### Minimum direct gaps of crystals that contain zirconium

Calculations with LDA in SIESTA gave the minimum direct gaps listed here for 11 crystals that contain zirconium. Geometries were taken from a prior relaxation with PBE+D3(BJ). The column of mean atomic mass is derived from the formula alone and involves no calculation.

```
crystal              mean atomic mass (u)  minimum direct gap (eV)
ZrTi3N4Cl4 (Cmm2)                      36                      0.7
ZrHfTi2O8 (Pmm2)                       41                      2.2
Zr2TiSnN4Cl4 (Fmm2)                    46                      1.2
ZrS2 (CdI2 type)                       52                      1.3
ZrCl2 (R3m)                            54                      1.5
Zr2HfTiS8 (Amm2)                       55                      1.0
ZrCdBr2O2 (P4mm)                       66                      1.1
ZrSeS (P3m1)                           67                      1.1
Zr3TiSe8 (Pmm2)                        79                      0.5
ZrHfSe2S2 (Cm)                         82                      0.4
Zr3HfSe6S2 (Pm)                        83                      0.2
```

The largest minimum direct gap in the table belongs to ZrHfTi2O8, at 2.2 eV, and the smallest to Zr3HfSe6S2, at 0.2 eV. Crystals with a larger minimum direct gap mostly have a lower mean atomic mass. ZrCl2 departs from this pattern relative to ZrTi3N4Cl4. Its minimum direct gap is larger, 1.5 eV against 0.7 eV, while its mean atomic mass is higher, 54 u against 36 u.